# Computed band gaps for a set of crystals of space group Pm

Calculated values (TASK, GPAW 26.7.0) of the band gaps for 15 crystals of space group Pm follow. Structures had been relaxed with PBEsol before these calculations. Mean atomic mass comes from the formula alone, not from the calculations.

```
crystal          band gap (eV)  mean atomic mass (u)
Ge4Te2SeS                0.250                 82.09
Cd2Hg8TeSeS8             0.000                114.63
Bi3Sb                    0.000                187.17
SiGeSn2O8                3.111                 38.84
Mg2Zn2CdTe5              2.669                 92.98
Mg8Cd2TeSeS8             2.975                 44.12
Zr2SiGeO8                3.615                 34.26
Mg5Cd2Hg3TeSeS8          1.542                 70.56
In4Te3S                  0.164                109.27
GaAl3N4                  4.978                 25.84
Zn2Cd2Hg2Se3S3           1.444                 90.82
Hf2SiGeO8                3.948                 48.81
ZrSiGeSnO8               3.253                 36.55
In4TeS3                  1.067                 85.38
NaLaZn2Cd2P4             1.477                 64.14
```

Where the band gap is larger, the mean atomic mass is mostly lower. The tendency fails for Mg2Zn2CdTe5 and Ge4Te2SeS. Although Mg2Zn2CdTe5 has the larger band gap (2.669 eV against 0.250 eV), its mean atomic mass is higher (92.98 u against 82.09 u). Averaged over the 4 crystals that contain silicon, the band gap is 3.482 eV. For the remaining crystals it is 1.506 eV. The list may include crystals that cannot be made. Such calculations do not decide this, and some entries exist only on paper.